Table of densities of states near the Fermi level for crystals of three elements

This table collects calculated densities of states near the Fermi level for 14 crystals of three elements. The method throughout is r2SCAN, and the program is GPAW. All structures were first relaxed with rev-vdW-DF2. Only then were the listed properties calculated, with a different method. Unlike the other columns, the mean atomic mass was not calculated but simply taken from the formula.

```
crystal   structure  DOS within 0.2 eV of the Fermi level (states/eV per atom)  mean atomic mass (u)
PtTeSe        P-3m1                                                       0.32                   134
HfMoTe4       P-6m2                                                       0.22                   131
CdSnTe2       P-6m2                                                       0.15                   122
MoSnTe4        P3m1                                                       0.58                   121
WAsBr         P-6m2                                                       0.68                   113
Pt2Se3S          Pm                                                       0.14                   110
HgSnS2         P4mm                                                       0.17                    96
VReSe4        P-6m2                                                       0.56                    92
NbCoSe4       P-6m2                                                       0.73                    78
Ga2SbCl       P-6m2                                                       0.22                    74
GaPSe3          R-3                                                       0.42                    68
Ge3Sn2C3       P3m1                                                       0.29                    61
CdCu3S4        P4mm                                                       0.30                    54
B2TeC          P3m1                                                       0.20                    40
```

Among these crystals the density of states near the Fermi level is highest for NbCoSe4 and lowest for Pt2Se3S, with values of 0.73 states/eV per atom and 0.14 states/eV per atom. The density of states near the Fermi level does not follow the mean atomic mass in any clear way across the crystals listed.